For 8 crystals that contain zirconium, volume per atom and Young's modulus were calculated with SevenNet-0 in SevenNet 0.13.0 and are tabulated below.

| crystal | volume per atom (Å³) | Young's modulus (GPa) |
|---|---|---|
| Ba3Zr2SnO9 (Cmmm) | 15.16 | 216 |
| ZrHf3N4 (Pm-3m) | 11.84 | 261 |
| Zr2Cr2SiC3 (P3m1) | 12.08 | 223 |
| ZrCoRuSi2 (I-4m2) | 14.69 | 135 |
| ZrHf3N4 (Imm2) | 11.84 | 285 |
| ZrGeO4 (P2_12_12) | 11.23 | 185 |
| ZrHfTi2Si8 (Cm) | 15.63 | 123 |
| MgZrNi2Sb2 (R3m) | 19.17 | 86 |

Crystals whose volume per atom is larger tend to have a lower Young's modulus. One case against the tendency is Zr2Cr2SiC3 versus ZrGeO4: volume per atom 12.08 Å³ against 11.23 Å³, but Young's modulus 223 GPa against 185 GPa, so the Young's modulus of Zr2Cr2SiC3 is higher. With 19.17 Å³, MgZrNi2Sb2 tops the table in volume per atom. At the bottom is ZrGeO4, with 11.23 Å³.